We ran PBEsol calculations in Quantum ESPRESSO 7.5 for 6 selenium-doped crystals that contain iodine. The table gives the resulting gap between filled and empty levels and substitution energy for each of them.

```
crystal  crystal structure                                                                defect  gap between filled and empty levels (eV)  substitution energy (eV)
Ca3PI3              I4_132                                            Se-doped, cell of 28 atoms                                     0.000                      1.65
AgI               wurtzite                                            Se-doped, cell of 36 atoms                                     0.000                      1.25
Cs2IF               P4/mbm                                            Se-doped, cell of 32 atoms                                     0.638                      2.37
Rb2ICl              P4/mmm                                            Se-doped, cell of 32 atoms                                     0.518                      3.01
KI                    Immm  Se-doped, −2.25% biaxial strain in the (110) plane, cell of 32 atoms                                     0.169                      2.71
CsICl2                R-3m                                            Se-doped, cell of 32 atoms                                     0.000                      1.49
```

There is a general tendency for a higher substitution energy to come with a larger gap between filled and empty levels, with some exceptions. Not every crystal fits, though. Se-doped Cs2IF has a gap between filled and empty levels of 0.638 eV against 0.518 eV for Se-doped Rb2ICl, but its substitution energy, at 2.37 eV, is lower than the 3.01 eV of Se-doped Rb2ICl. The energies below are for neutral defects, taking the pure elements as the source and sink of atoms.